**Longitudinal speed of sound and density in a set of crystals of space group Pm-3m**

The table gives the longitudinal speed of sound and density of 10 crystals of space group Pm-3m, all of which I computed at the PBE level using GPAW.

```
crystal   longitudinal speed of sound (km/s)  density (g/cm³)
Sc3TlC                                 5.814             6.21
Sc3InC                                 6.751             4.62
Lu3TiH8                                4.711             8.36
Mg8Si3Sn                               6.446             2.44
Sc3GaSi                                5.954             3.15
MgZn3O4                                6.715             5.90
Ba4Se3O                                3.799             4.87
Sc3GaC                                 7.364             4.01
Pb4Se3S                                3.276             7.78
Sb                                     3.591             6.73
```

I find the highest density for Lu3TiH8 and the lowest for Mg8Si3Sn, at 8.36 g/cm³ and 2.44 g/cm³ respectively. Across the table, the longitudinal speed of sound and the density broadly move in opposite directions. An exception is found for Sc3TlC and Ba4Se3O: the longitudinal speed of sound of Sc3TlC is higher (5.814 km/s against 3.799 km/s), yet its density is higher (6.21 g/cm³ against 4.87 g/cm³). Likewise, the longitudinal speed of sound of Sc3InC (6.751 km/s) is higher than that of Mg8Si3Sn (6.446 km/s), while the density of Sc3InC (4.62 g/cm³) is higher than that of Mg8Si3Sn (2.44 g/cm³). Along the series Sc3GaC 4.01 g/cm³, Sc3InC 4.62 g/cm³, Sc3TlC 6.21 g/cm³, the density rises at every step.

Measured volumes are usually slightly smaller than those from PBE, so measured densities are usually slightly higher.